### Computed band gaps across crystals of space group P3m1

This table gives the band gaps of 10 crystals of space group P3m1 as calculated with PBE in VASP. The mean atomic mass in the table is not a calculated result but follows directly from the formula.

| crystal | mean atomic mass (u) | band gap (eV) |
|---|---|---|
| BiTe | 168.3 | 0.00 |
| BeTe2 | 88.1 | 0.00 |
| Si3Sb2Te | 75.9 | 0.00 |
| NaTaO | 73.3 | 0.45 |
| Ga3P | 60.0 | 0.00 |
| Al2GaAs3 | 58.1 | 0.95 |
| Y2SiClF | 52.1 | 0.00 |
| Al3BAs4 | 48.9 | 0.15 |
| Al2GaP3 | 36.1 | 1.61 |
| Al2GaN3 | 27.6 | 2.82 |

As a rule, where the mean atomic mass is higher, the band gap is smaller. The mean atomic mass of NaTaO is higher than that of Y2SiClF, 73.3 u compared with 52.1 u, and still its band gap is larger: 0.45 eV for NaTaO, 0.00 eV for Y2SiClF. A further exception is Al2GaAs3: its mean atomic mass of 58.1 u is higher than that of Al3BAs4 (48.9 u), yet its band gap of 0.95 eV is larger than that of Al3BAs4, which is 0.15 eV. A mean band gap of 1.38 eV is found for the 4 crystals that contain aluminium, compared with 0.07 eV for all others. The band gap decreases step by step in the series Al2GaN3 2.82 eV, Al2GaP3 1.61 eV, Al2GaAs3 0.95 eV, in which one element descends through its group.